Listed are 6 crystals of space group R32 with their formation energy, minimum direct gap and lattice parameter c, as calculated with HSE06 in the unnamed plane-wave code. Mean atomic masses are taken from the formulas, not from the calculations.

```
crystal    formation energy (eV/atom)  minimum direct gap (eV)  mean atomic mass (u)  c (Å)
ZrAl2PbO6                      −2.605                      3.9                    45  12.91
BaTiAl2O6                      −2.766                      3.1                    34  13.39
BaHfAl2O6                      −2.964                      4.8                    47  13.11
BaZrAl2O6                      −2.976                      4.7                    38  13.12
SrZrAl2O6                      −3.108                      5.2                    33  12.77
CaZrAl2O6                      −3.173                      5.3                    28  12.54
```

BaTiAl2O6 has the largest lattice parameter c in the table, 13.39 Å. The smallest lattice parameter c, 12.54 Å, belongs to CaZrAl2O6. Where the lattice parameter c is larger, the minimum direct gap is mostly smaller. The trend does not hold for BaHfAl2O6 and ZrAl2PbO6. With 13.11 Å against 12.91 Å, the lattice parameter c of BaHfAl2O6 is larger, while its minimum direct gap, 4.8 eV against 3.9 eV, is larger. Separating the 3 crystals that contain barium gives a mean lattice parameter c of 13.21 Å for them and 12.74 Å for the rest.